# Elastic constant C11, elastic constant C44 and Young's modulus of crystals that contain gallium

Below are elastic constant C11, elastic constant C44 and Young's modulus for 7 crystals that contain gallium. They come from calculations with MACE-MPA-0, carried out in MACE 0.3.16.

```
crystal                     C11 (GPa)  C44 (GPa)  Young's modulus (GPa)
Ga2Fe3Co3Ag2 (P4mm)             185.6      43.50                  120.6
Ga4SiPb (R3m)                    46.7      13.74                   18.0
AlGaCO (R3m)                    263.8      47.63                  138.8
Ga3In4As5P2 (R3m)                92.8      21.60                   63.8
Sr2GaSbO6 (P4/mmm)              281.7      82.86                  213.5
Sc4AlGaAs6 (P3m1)                79.0      11.22                   38.0
CsGaCl3 (cubic perovskite)       46.6      13.90                   33.6
```

- Sr2GaSbO6 has the highest Young's modulus here, at 213.5 GPa, and Ga4SiPb the lowest, at 18.0 GPa.
- Broadly, a higher elastic constant C11 comes with a higher Young's modulus in this table, although the pattern is not strict.
- For Ga4SiPb and CsGaCl3 the order is different: Ga4SiPb has the higher elastic constant C11 (46.7 GPa versus 46.6 GPa), while its Young's modulus (18.0 GPa) is lower than that of CsGaCl3 (33.6 GPa).